### Band gap, mean nearest-neighbour distance and minimum optical phonon frequency for a set of crystals of space group R3m

Listed below are the calculated band gap, mean nearest-neighbour distance and minimum optical phonon frequency of 6 crystals of space group R3m. The calculations were done with r2SCAN in VASP 6.6.1.

| crystal | band gap (eV) | mean nearest-neighbour distance (Å) | min. optical phonon at Γ (cm⁻¹) |
|---|---|---|---|
| SnPb3Te4 | 0.35 | 3.136 | 24.93 |
| K4CdAsP | 1.06 | 2.949 | 42.85 |
| AlInBi2 | 0.00 | 2.805 | 28.93 |
| Si6SnPb | 0.00 | 2.450 | 63.33 |
| AlGaAsP | 1.68 | 2.389 | 77.75 |
| AlN | 4.47 | 1.889 | 144.96 |

Looking down the table, one sees that the band gap mostly follows the minimum optical phonon frequency: crystals with a higher minimum optical phonon frequency usually have a larger band gap. A comparison of Si6SnPb with SnPb3Te4 runs against this tendency: Si6SnPb has a higher minimum optical phonon frequency (63.33 cm⁻¹ against 24.93 cm⁻¹), and yet its band gap, 0.00 eV, is smaller than the 0.35 eV of SnPb3Te4.